For 6 crystals that contain nitrogen, the table gives the transverse speed of sound and elastic constant C11 as calculated with PET-OMAD-S in UPET.

| crystal | transverse speed of sound (km/s) | C11 (GPa) |
|---|---|---|
| In5As2P2N (R3m) | 2.25 | 104.92 |
| Si2Ge3SnN8 (R-3m) | 5.38 | 497.77 |
| GaIn3N4 (P-43m) | 2.98 | 188.26 |
| TaNb2V2N5 (R3m) | 3.60 | 447.72 |
| YSc2InN4 (R3m) | 4.36 | 352.97 |
| LuYGaN3 (P3m1) | 2.47 | 289.02 |

In the table, the highest transverse speed of sound belongs to Si2Ge3SnN8 (5.38 km/s) and the lowest transverse speed of sound to In5As2P2N (2.25 km/s). The elastic constant C11 and the transverse speed of sound tend to increase together across the table. A counterexample is TaNb2V2N5, whose elastic constant C11 of 447.72 GPa is higher than the 352.97 GPa of YSc2InN4, while its transverse speed of sound, 3.60 km/s, is lower than the 4.36 km/s found for YSc2InN4.